### Mean nearest-neighbour distance, effective electron mass and effective hole mass of crystals that contain germanium

Below are the mean nearest-neighbour distance, effective electron mass and effective hole mass of 9 crystals that contain germanium. Each value was computed with rev-vdW-DF2 in CP2K.

<table>
<tr><th>crystal</th><th>structure</th><th>mean nearest-neighbour distance (Å)</th><th>electron mass (mₑ)</th><th>hole mass (mₑ)</th></tr>
<tr><td>ScGe2SbTe5</td><td>P3m1</td><td>2.955</td><td>0.301</td><td>0.130</td></tr>
<tr><td>Ge3SnTe2Se2</td><td>Pm</td><td>2.733</td><td>0.238</td><td>0.248</td></tr>
<tr><td>SiGe</td><td>zinc blende</td><td>2.427</td><td>0.269</td><td>0.133</td></tr>
<tr><td>SiGe4PbN8</td><td>C2/m</td><td>1.964</td><td>0.153</td><td>0.843</td></tr>
<tr><td>GeSn3O4</td><td>C2/m</td><td>2.098</td><td>0.378</td><td>1.508</td></tr>
<tr><td>Ge2SeS</td><td>Pmc2_1</td><td>2.514</td><td>0.271</td><td>0.431</td></tr>
<tr><td>HfGe5N8</td><td>I-4</td><td>1.882</td><td>0.204</td><td>1.066</td></tr>
<tr><td>HfGe5N8</td><td>R-3m</td><td>1.967</td><td>0.129</td><td>0.309</td></tr>
<tr><td>Ge2SeS</td><td>Pmn2_1</td><td>2.537</td><td>0.291</td><td>0.325</td></tr>
</table>

No crystal in the table exceeds the mean nearest-neighbour distance of ScGe2SbTe5, which is 2.955 Å, and none falls below that of HfGe5N8 (I-4), which is 1.882 Å. As a rule, a larger mean nearest-neighbour distance goes with a smaller effective hole mass, though not in every case. Compare GeSn3O4 (mean nearest-neighbour distance 2.098 Å, effective hole mass 1.508 mₑ) with SiGe4PbN8 (mean nearest-neighbour distance 1.964 Å, effective hole mass 0.843 mₑ). The mean nearest-neighbour distance is larger for GeSn3O4, but the effective hole mass is larger, contrary to the tendency. A calculated result does not establish that a crystal can be made, and some of the crystals considered here exist only on paper.